Point defects in crystals that contain phosphorus: change in volume per atom and substitution energy

Below are 13 point defects in crystals that contain phosphorus with their change in volume per atom and substitution energy. All values were calculated with PBE using VASP.

| crystal | crystal structure | defect | change in volume (%) | substitution energy (eV) |
|---|---|---|---|---|
| In4AsP3 | R3m | Al-doped, cell of 32 atoms | -1.499 | -0.58 |
| TaNb2AsP2 | Cm | S-doped, cell of 36 atoms | -0.145 | -0.01 |
| TaP | WC type | Zr-doped, −1.2% biaxial strain in the (0001) plane, cell of 36 atoms | 0.463 | -0.19 |
| MoP2 | P6_3/mmc | Nb-doped, cell of 24 atoms | 0.562 | -0.20 |
| MoP | WC type | As-doped, cell of 36 atoms | 0.701 | 1.03 |
| Ga3Sb2P | P3m1 | S-doped, cell of 36 atoms | 0.711 | 0.02 |
| Ga4AsP3 | R-3m | Se-doped, cell of 32 atoms | 0.796 | 0.34 |
| GaBP2 | P-4m2 | Cd-doped, cell of 32 atoms | 1.034 | 1.67 |
| Al2AsP | Pm | Te-doped, cell of 24 atoms | 1.480 | 1.24 |
| Mg2PCl | R3m | Se-doped, +1.2% biaxial strain in the (0001) plane, cell of 28 atoms | 1.819 | 0.47 |
| Al5InP6 | Cm | Sn-doped, cell of 24 atoms | 2.416 | 1.97 |
| Ga3InP4 | R3m | Sb-doped, cell of 32 atoms | 2.433 | 0.89 |
| BP | wurtzite | Ga-doped, cell of 36 atoms | 3.623 | 1.87 |

Ga-doped BP has the largest change in volume per atom (3.623 %), while Al-doped In4AsP3 has the smallest change in volume per atom (-1.499 %). Where the substitution energy is higher, the change in volume per atom is mostly larger too. For Cd-doped GaBP2 and Sb-doped Ga3InP4 the order is different: Cd-doped GaBP2 has the higher substitution energy (1.67 eV versus 0.89 eV), while its change in volume per atom (1.034 %) is smaller than that of Sb-doped Ga3InP4 (2.433 %).